The table holds volume per atom and elastic constant C11 for 15 crystals of four elements. The values come from PET-OMat-S calculations run in UPET 0.3.1.

```json
[
  {"crystal": "NbW2C2N", "structure": "P3m1", "volume per atom (Å³)": 10.80, "C11 (GPa)": 656},
  {"crystal": "TaAlSiC", "structure": "R3m", "volume per atom (Å³)": 13.41, "C11 (GPa)": 283},
  {"crystal": "YNbSN2", "structure": "P-6m2", "volume per atom (Å³)": 15.15, "C11 (GPa)": 233},
  {"crystal": "TiWSiC", "structure": "R3m", "volume per atom (Å³)": 13.12, "C11 (GPa)": 224},
  {"crystal": "TiNi6Si3Ge3", "structure": "P-6m2", "volume per atom (Å³)": 12.67, "C11 (GPa)": 224},
  {"crystal": "LuFeNiO4", "structure": "R3m", "volume per atom (Å³)": 12.30, "C11 (GPa)": 224},
  {"crystal": "Ga3InSb2N6", "structure": "P31m", "volume per atom (Å³)": 14.87, "C11 (GPa)": 217},
  {"crystal": "AlCu5AgSn", "structure": "R3m", "volume per atom (Å³)": 14.49, "C11 (GPa)": 182},
  {"crystal": "VCoRuSi6", "structure": "P3m1", "volume per atom (Å³)": 14.36, "C11 (GPa)": 176},
  {"crystal": "MnAlNiPd", "structure": "P4mm", "volume per atom (Å³)": 13.45, "C11 (GPa)": 175},
  {"crystal": "Al2Ga2InP5", "structure": "R3m", "volume per atom (Å³)": 21.92, "C11 (GPa)": 138},
  {"crystal": "Cd3CoAgAu3", "structure": "P4mm", "volume per atom (Å³)": 18.11, "C11 (GPa)": 119},
  {"crystal": "Al2InSbAs2", "structure": "P3m1", "volume per atom (Å³)": 27.64, "C11 (GPa)": 97},
  {"crystal": "Al2InSb2As", "structure": "I-4m2", "volume per atom (Å³)": 29.71, "C11 (GPa)": 89},
  {"crystal": "LiMgCdPd", "structure": "F-43m", "volume per atom (Å³)": 17.33, "C11 (GPa)": 74}
]
```

Where the volume per atom is larger, the elastic constant C11 is mostly lower. YNbSN2 goes against this: its volume per atom is larger than that of MnAlNiPd (15.15 Å³ against 13.45 Å³), yet its elastic constant C11 is higher (233 GPa against 175 GPa). The largest volume per atom in the table belongs to Al2InSb2As (29.71 Å³), the smallest to NbW2C2N (10.80 Å³). The mean volume per atom is 23.54 Å³ among the 4 crystals that contain indium and 14.11 Å³ among the rest.